**Calculated distance to the site's neighbours and change in volume per atom, point defects in crystals that contain niobium**

We calculate distance to the site's neighbours and change in volume per atom for 10 point defects in crystals that contain niobium with PBEsol, running GPAW, and list the results below.

| crystal | crystal structure | defect | mean distance to neighbours (Å) | change in volume (%) |
|---|---|---|---|---|
| Nb3Pt | Pm-3n | Ta-doped, cell of 32 atoms | 2.979 | 0.02 |
| NbAs2 | C2/m | 8.33% Si | 2.635 | −0.69 |
| YNbO4 | P2/c | W-doped, cell of 24 atoms | 1.897 | 0.13 |
| Nb2CrCo3 | P6_3/mmc | 25% Zn | 2.405 | 0.43 |
| TaNbAsP | Imm2 | 20% Sn | 2.699 | 2.03 |
| NbAl12 | Im-3 | Ga-doped, cell of 26 atoms | 2.855 | −0.06 |
| TaNb3AsP3 | C2 | 8.33% Se | 2.603 | 0.61 |
| NbWC2 | P-6m2 | Se-doped, cell of 32 atoms | 2.477 | 4.11 |
| TaNb3As2P2 | Cm | W-doped, cell of 24 atoms | 2.529 | −0.84 |
| TiNbSi4 | F222 | Zr-doped, cell of 36 atoms | 2.723 | 1.06 |

For the change in volume per atom, Se-doped NbWC2 leads the table with 4.11 %, and W-doped TaNb3As2P2 comes last with −0.84 %. For this set, knowing the change in volume per atom tells us little about the distance to the site's neighbours.